### Computed formation energy, mean nearest-neighbour distance and band gap for crystals that contain nitrogen

For this table we took 8 crystals that contain nitrogen and ran PBE+D3(BJ) calculations in VASP to get their formation energy, mean nearest-neighbour distance and band gap. The mean atomic mass in the table was not a calculated result. It followed directly from the formula.

| crystal | structure | formation energy (eV/atom) | mean nearest-neighbour distance (Å) | band gap (eV) | mean atomic mass (u) |
|---|---|---|---|---|---|
| AlB5P2N4 | Cm | -0.4419 | 1.569 | 0.637 | 16.6 |
| Si3N4 | I-43d | -1.1412 | 1.746 | 4.105 | 20.0 |
| AlGa2B3N6 | P-6 | -0.6778 | 1.559 | 2.626 | 23.6 |
| AlGa3B4P4N4 | P-6m2 | -0.1698 | 1.834 | 0.252 | 28.7 |
| Cu4C2N3F3 | P-62m | 0.3474 | 1.578 | 0.000 | 31.4 |
| GaB3Sb2N2 | Cm | 0.0290 | 1.752 | 0.000 | 46.7 |
| MoN | NiAs type | -0.5336 | 2.164 | 0.000 | 55.0 |
| InCuNCl | R3m | 0.0566 | 2.319 | 0.000 | 57.0 |

Crystals whose band gap was larger usually had a mean atomic mass that was lower, with some exceptions. Take Si3N4 and AlB5P2N4. Si3N4 had a larger band gap (4.105 eV vs. 0.637 eV) but a higher mean atomic mass (20.0 u vs. 16.6 u), which went against the trend.